**Films with (001) faces: surface energy and mean nearest-neighbour distance**

This table covers 8 films with (001) faces. It shows surface energy and mean nearest-neighbour distance. These were computed with PBEsol, using VASP 6.6.1.

| crystal | crystal structure | film | surface energy (J/m²) | mean nearest-neighbour distance (Å) |
|---|---|---|---|---|
| MgTa2O6(001) | P4_2/mnm | 4.6 Å | 2.84 | 1.8735 |
| TaNb4N5(001) | I4/m | 4.3 Å | 1.34 | 2.1474 |
| Au(001) | fcc | 12.2 Å | 1.17 | 2.8682 |
| HoN(001) | rock salt | 4.8 Å | 1.08 | 2.2447 |
| IrSi(001) | P2_13 | 4.7 Å | 1.57 | 2.3950 |
| KSbS2(001) | C2/c | 8.8 Å | 0.19 | 2.6043 |
| HfSi2(001) | Cmcm | 3.6 Å | 1.85 | 2.4928 |
| OsO2(001) | rutile | 9.6 Å | 2.28 | 1.9098 |

Au(001) has the largest mean nearest-neighbour distance, at 2.8682 Å. MgTa2O6(001) has the smallest, at 1.8735 Å. There is a tendency here. A larger mean nearest-neighbour distance mostly means a lower surface energy. The tendency does not hold for HfSi2(001) and TaNb4N5(001). The mean nearest-neighbour distance is 2.4928 Å for HfSi2(001) and 2.1474 Å for TaNb4N5(001). The surface energy is 1.85 J/m² for HfSi2(001) and 1.34 J/m² for TaNb4N5(001), so higher for HfSi2(001).